Listed here are maximum atomic spin moment and change in volume per atom for 8 manganese-doped crystals. They were obtained from calculations with VASP at the rev-vdW-DF2 level.

```
crystal     crystal structure                      defect  max. spin moment of an atom (μB)  change in volume (%)
CrAlCl2O2                Pmm2  Mn-doped, cell of 24 atoms                             3.748                  0.39
TaCrS4                  P-6m2  Mn-doped, cell of 24 atoms                             1.273                  0.15
TiTaTe4                 P-3m1  Mn-doped, cell of 24 atoms                             2.759                 −0.21
Ga2In2Se3S               P3m1  Mn-doped, cell of 32 atoms                             3.798                 −1.41
LiHO                   P4/nmm  Mn-doped, cell of 48 atoms                             3.792                  2.92
InSe                 P6_3/mmc  Mn-doped, cell of 32 atoms                             3.861                 −1.11
TiCl3                P6_3/mcm  Mn-doped, cell of 24 atoms                             4.265                  1.58
Ti2TaMoSe8               Pmm2  Mn-doped, cell of 24 atoms                             2.648                 −1.38
```

The largest maximum atomic spin moment in the table belongs to Mn-doped TiCl3 (4.265 μB), the smallest to Mn-doped TaCrS4 (1.273 μB). No clear relation between the change in volume per atom and the maximum atomic spin moment is apparent in this table. The mean maximum atomic spin moment is 2.227 μB over the 3 crystals that contain tantalum and 3.893 μB over all other entries.